Calculated shear modulus and bulk modulus of crystals of space group P3_121

The table below lists shear modulus and bulk modulus for 6 crystals of space group P3_121. All values were calculated at the r2SCAN level with GPAW.

| crystal | shear modulus (GPa) | bulk modulus (GPa) |
|---|---|---|
| CdTe | 18.58 | 46 |
| GeS2 | 16.66 | 31 |
| Te | 11.98 | 17 |
| HgSe | 10.66 | 16 |
| HgTe | 9.80 | 13 |
| S | 6.81 | 13 |

The shear modulus and the bulk modulus broadly rise together: a higher shear modulus usually comes with a higher bulk modulus.